**Calculated net spin moment per atom and lattice parameter a for crystals of space group I-4m2 that contain oxygen**

Net spin moment per atom and lattice parameter a were calculated for 11 crystals of space group I-4m2 that contain oxygen with PBEsol in the unnamed plane-wave code and are collected below.

| crystal | net moment per atom (μB) | a (Å) |
|---|---|---|
| Ba2Mn3As2O2 | 0.48 | 4.06 |
| GaCu4AsO8 | 0.25 | 5.57 |
| ErNbO4 | 0.50 | 3.99 |
| VSbO4 | 0.31 | 3.89 |
| Li2FeCoO4 | 0.45 | 3.95 |
| TiVO4 | 0.16 | 3.74 |
| TiNbO4 | 0.09 | 3.90 |
| NbGaCu4O8 | 0.27 | 5.63 |
| NbVO4 | 0.30 | 3.86 |
| VGaCu4O8 | 0.20 | 5.55 |
| TaGaCu4O8 | 0.27 | 5.63 |

The table gives no clear link between net spin moment per atom and lattice parameter a. Of all entries, ErNbO4 has the largest net spin moment per atom and TiNbO4 the smallest (0.50 μB and 0.09 μB).